We begin with a table of 16 point defects in crystals that contain titanium. It shows the distance to the site's neighbours, change in volume per atom and substitution energy of each crystal, calculated in the unnamed code with PBE+D3(BJ).

| crystal | crystal structure | defect | mean distance to neighbours (Å) | change in volume (%) | substitution energy (eV) |
|---|---|---|---|---|---|
| TiSe2 | CdI2 type | In-doped, cell of 27 atoms | 2.70 | 3.239 | 3.180 |
| HfTiCl8 | P2 | I-doped, cell of 30 atoms | 2.85 | 2.910 | 0.937 |
| TiSnS4 | P2/m | Hf-doped, cell of 24 atoms | 2.55 | 2.565 | -0.876 |
| TiPtSe4 | P-3m1 | Sb-doped, cell of 36 atoms | 2.68 | 2.277 | 0.868 |
| ZrTiSe2S2 | P3m1 | Br-doped, cell of 24 atoms | 2.68 | 2.233 | -0.210 |
| Ti2Se3S | P3m1 | Te-doped, cell of 24 atoms | 2.75 | 1.637 | 0.672 |
| TiTaMo2S8 | Pmm2 | P-doped, cell of 48 atoms | 2.33 | 1.241 | 1.525 |
| TiSn2Se3S3 | P3m1 | Bi-doped, cell of 36 atoms | 2.75 | 0.904 | 1.224 |
| Ti4Se7S | Pm | As-doped, cell of 48 atoms | 2.53 | 0.622 | 1.205 |
| LiTi3S6 | P-3m1 | V-doped, cell of 40 atoms | 2.41 | -0.287 | 1.472 |
| TiS3 | P2_1/m | P-doped, cell of 32 atoms | 2.57 | -0.410 | 2.069 |
| Hf2TiSe6 | P-3m1 | V-doped, cell of 36 atoms | 2.55 | -0.598 | 1.679 |
| Ti3Te2Se4 | P-3m1 | Sb-doped, cell of 36 atoms | 2.81 | -0.722 | 0.875 |
| TiReMo2S8 | Pmm2 | N-doped, cell of 24 atoms | 1.98 | -0.834 | 1.814 |
| Ti4Te3Se3S2 | P3m1 | Sb-doped, cell of 36 atoms | 2.98 | -1.039 | 0.830 |
| HfTiTe4 | P-3m1 | Nb-doped, cell of 24 atoms | 2.82 | -1.802 | 1.209 |

Of the crystals in the table, In-doped TiSe2 has the largest change in volume per atom, 3.239 %, and Nb-doped HfTiTe4 has the smallest, -1.802 %. For the crystals listed, substitution energy and change in volume per atom appear to be unrelated. A similar substitution energy does not imply a similar change in volume per atom, as Sb-doped TiPtSe4 (0.868 eV, 2.277 %) and Sb-doped Ti3Te2Se4 (0.875 eV, -0.722 %) show. All defects in this section are neutral. Their energies are given for atoms exchanged with the pure elements.